PBE calculations in SIESTA supplied the formation energy and minimum optical phonon frequency of the 9 crystals of space group R-3m in the following table.

| crystal | formation energy (eV/atom) | min. optical phonon at Γ (cm⁻¹) |
|---|---|---|
| NiCuRu2 | 0.23 | 80.4 |
| Cu2SbBr | 0.00 | 29.4 |
| PdPt4 | -0.01 | 37.3 |
| GeSnTe2 | -0.20 | -72.5 |
| RbKH2 | -0.31 | 64.2 |
| GeSnSe2 | -0.37 | -53.8 |
| GeSnS2 | -0.38 | -83.3 |
| PbSnS2 | -0.57 | 37.2 |
| MgHfP2 | -0.93 | 133.3 |

Whether the minimum optical phonon frequency is high or low tells little about the formation energy of these crystals. Where the table gives a negative phonon frequency, this is taken to be an imaginary one, signifying that the structure cannot be regarded as stable in this form.